Computed work function and density of states near the Fermi level of films with (100) faces

Calculated values of work function and density of states near the Fermi level follow for 14 films with (100) faces. Method: LDA. Program: SIESTA. Before these calculations, the structures were relaxed with PBEsol.

\begin{tabular}{lrrrr}
\hline
crystal & crystal structure & film & work function (eV) & DOS within 0.2 eV of the Fermi level (states/eV per atom) \\
\hline
ZrPtGe2(100) & Pmn2\_1 & 8.1 Å & 4.2 & 0.50 \\
CaPd2As2(100) & I4/mmm & 6.4 Å & 4.1 & 0.40 \\
BaPd2As2(100) & I4/mmm & 6.7 Å & 3.7 & 0.54 \\
Ba2Ca5(100) & C2/m & 13.1 Å & 1.4 & 1.28 \\
Zr2N(100) & rutile & 10.7 Å & 2.8 & 0.91 \\
CoNiSi4(100) & Pmmn & 3.8 Å & 4.7 & 0.44 \\
ZrTaIr2Si2(100) & Pmn2\_1 & 7.7 Å & 4.5 & 0.68 \\
Ni3Sn(100) & Pmmn & 4.2 Å & 4.8 & 1.44 \\
TiZnTe4(100) & P2/m & 5.9 Å & 5.4 & 0.35 \\
BaCoNiAs2(100) & I-4m2 & 7.9 Å & 3.5 & 0.70 \\
V2CoRuGe2(100) & Pmn2\_1 & 7.6 Å & 4.7 & 0.91 \\
TaSiAs(100) & P4/nmm & 5.2 Å & 4.8 & 0.80 \\
HfSi(100) & Pnma & 6.8 Å & 2.8 & 0.45 \\
IrO2(100) & rutile & 6.7 Å & 6.5 & 0.77 \\
\hline
\end{tabular}

The work function does not follow the density of states near the Fermi level in any clear way in this set. The 3 crystals that contain barium have a mean work function of 2.9 eV. The others average 4.5 eV.